Table of hydrogen-doped crystals that contain oxygen with their substitution energy and maximum gap near the Fermi level

Each row of the table belongs to one of 13 hydrogen-doped crystals that contain oxygen and shows its substitution energy and maximum gap near the Fermi level, as VASP 6.6.1 calculates them with r2SCAN.

```
crystal,crystal structure,defect,substitution energy (eV),max. gap near the Fermi level (eV)
LiNbO3,R3c,"H-doped, cell of 70 atoms",2.59,3.850
CaSeO4,I4_1/a,"H-doped, cell of 24 atoms",3.42,1.639
GeNi2O4,spinel,"H-doped, cell of 28 atoms",3.88,1.036
SrTiO3,cubic perovskite,"H-doped, cell of 40 atoms",4.50,2.426
Zn4SiSnO8,F-43m,"H-doped, cell of 56 atoms",4.85,2.039
Ga2O3,Ia-3,"H-doped, cell of 40 atoms",5.71,3.283
SrSiO3,cubic perovskite,"H-doped, cell of 40 atoms",5.86,2.428
La2O3,P-3m1,"H-doped, cell of 45 atoms",6.02,4.180
MgZnO2,Pm,"H-doped, cell of 32 atoms",6.28,2.721
Mg2ZnO3,I4/mmm,"H-doped, cell of 30 atoms",6.55,3.845
Si3Bi2O9,P6_3/m,"H-doped, cell of 28 atoms",7.12,3.332
Al3GaO6,Cm,"H-doped, cell of 40 atoms",7.86,4.583
Li2O,antifluorite,"H-doped, cell of 48 atoms",8.17,5.534
```

As a rule, the maximum gap near the Fermi level is larger where the substitution energy is higher. Compare H-doped SrSiO3 with H-doped LiNbO3: the substitution energy is 5.86 eV for H-doped SrSiO3 and 2.59 eV for H-doped LiNbO3, while the maximum gap near the Fermi level is 2.428 eV and 3.850 eV. So the crystal with the higher substitution energy here has the smaller maximum gap near the Fermi level. H-doped Si3Bi2O9 and H-doped La2O3 also break the tendency: H-doped Si3Bi2O9 has the higher substitution energy, 7.12 eV against 6.02 eV, but its maximum gap near the Fermi level of 3.332 eV is smaller than the 4.180 eV of H-doped La2O3.

The defects are neutral, and their energies refer to atoms exchanged with the pure elements.